### Table of maximum zone-centre phonon frequency without LO shift and c-axis Drude plasma energy for crystals of space group P-62m

Below you'll find 7 crystals of space group P-62m with their maximum zone-centre phonon frequency without LO shift and c-axis Drude plasma energy. These are calculated values. The method was PBEsol, run in VASP 6.6.1.

```
crystal  max. phonon at Γ, no LO shift (cm⁻¹)  c-axis Drude plasma energy (eV)
Pt5Mo                                   191.5                             3.02
Pd5Mo                                   233.3                             3.08
InPd5                                   213.5                             4.05
NiRu2                                   273.8                             5.30
Rh5Mo                                   252.6                             6.36
AlAu5                                   197.7                             8.54
InAg5                                   169.8                             8.61
```

In this set, the c-axis Drude plasma energy doesn't follow the maximum zone-centre phonon frequency without LO shift in any clear direction. The highest maximum zone-centre phonon frequency without LO shift belongs to NiRu2, with 273.8 cm⁻¹. The lowest belongs to InAg5, with 169.8 cm⁻¹.